# Results for crystals that contain calcium: band gap and effective hole mass

Below you find the band gap and effective hole mass for 14 crystals that contain calcium. The numbers are calculated values. We used PBE in VASP 6.6.1. We did not relax the structures with the same method. That step was done with PBEsol. Mean atomic mass comes straight from the chemical formula, not from the calculations.

| crystal | band gap (eV) | hole mass (mₑ) | mean atomic mass (u) |
|---|---|---|---|
| SrCaO2 (Pnma) | 3.23 | 1.3 | 39.92 |
| SrCaMg2O8 (P-1) | 3.09 | 1.4 | 25.36 |
| BaCaMg4Sb4 (P2/m) | 0.72 | 0.2 | 76.17 |
| Ca4SbAsO (I4mm) | 1.07 | 0.3 | 53.28 |
| CaMgO4 (P2_1/c) | 3.59 | 2.0 | 21.40 |
| Ca4SbPO (I4mm) | 1.11 | 0.3 | 47.01 |
| Ba2Ca3As2O2 (I4/mmm) | 1.15 | 0.9 | 64.08 |
| CaZr2PbO6 (Amm2) | 3.30 | 0.7 | 52.57 |
| CaZrAl2O6 (P4/mmm) | 1.80 | 0.8 | 28.13 |
| Ca2In2O5 (C2/c) | 1.14 | 0.7 | 43.31 |
| BaCaMg4P4 (P2/m) | 1.22 | 0.4 | 39.85 |
| BaCaMg4Bi4 (P2/m) | 0.45 | 0.1 | 111.05 |
| Ca4BiSbO (I4mm) | 0.83 | 0.2 | 72.44 |
| CaZn3O4 (R3m) | 1.08 | 1.0 | 37.53 |

CaMgO4 has the largest effective hole mass in the table, at 2.0 mₑ. BaCaMg4Bi4 has the smallest effective hole mass, at 0.1 mₑ. Crystals with a larger effective hole mass tend to have a lower mean atomic mass. Compare Ba2Ca3As2O2 with BaCaMg4P4. The effective hole mass is 0.9 mₑ for Ba2Ca3As2O2 and 0.4 mₑ for BaCaMg4P4. By the tendency, you would expect the opposite of what we find: the mean atomic mass of Ba2Ca3As2O2 is higher, 64.08 u against 39.85 u. Compare SrCaO2 with CaZrAl2O6 as well. For SrCaO2, the effective hole mass is larger: 1.3 mₑ against 0.8 mₑ. The mean atomic mass of SrCaO2 is higher all the same, with 39.92 u against 28.13 u. The mean effective hole mass is 0.2 mₑ for the 4 crystals that contain antimony. It is 0.9 mₑ for all the others.